Below are the surface energy and electron affinity for 14 films that contain silicon. All values were calculated with LDA using CP2K.

| crystal | crystal structure | film | surface energy (J/m²) | electron affinity (eV) |
|---|---|---|---|---|
| Si2Ge2SnC(100) | Imm2 | 3.8 Å | 1.038 | 4.2 |
| SiO2(100) | rutile | 12.7 Å | 1.744 | 4.2 |
| SiC(10-10) | NiAs type | 4.9 Å | 3.206 | 5.9 |
| MgSiO3(001) | Pnma | 7.1 Å | 1.807 | 3.7 |
| Si3N4(0001) | P6_3/m | 5.8 Å | 3.027 | 4.1 |
| SiGePbC(11-20) | P3m1 | 7.6 Å | 0.985 | 4.7 |
| SiGe2Pb(11-20) | P3m1 | 4.2 Å | 0.798 | 4.6 |
| SnSiO4(010) | Cmmm | 9.7 Å | 1.599 | 5.9 |
| CdSiN2(010) | Pna2_1 | 6.7 Å | 2.099 | 4.5 |
| Si5SnC6(10-10) | P31m | 4.8 Å | 3.030 | 5.2 |
| TiSiO4(100) | Cmmm | 15.7 Å | 1.149 | 7.0 |
| SiGeN2O(100) | P2_1 | 19.1 Å | 1.897 | 3.8 |
| Si3Ge2C(11-20) | P3m1 | 3.6 Å | 0.720 | 4.4 |
| SiGeO4(100) | P-42_1m | 8.6 Å | 1.493 | 5.6 |

Comparing the electron affinity with the surface energy does not reveal any clear pattern here.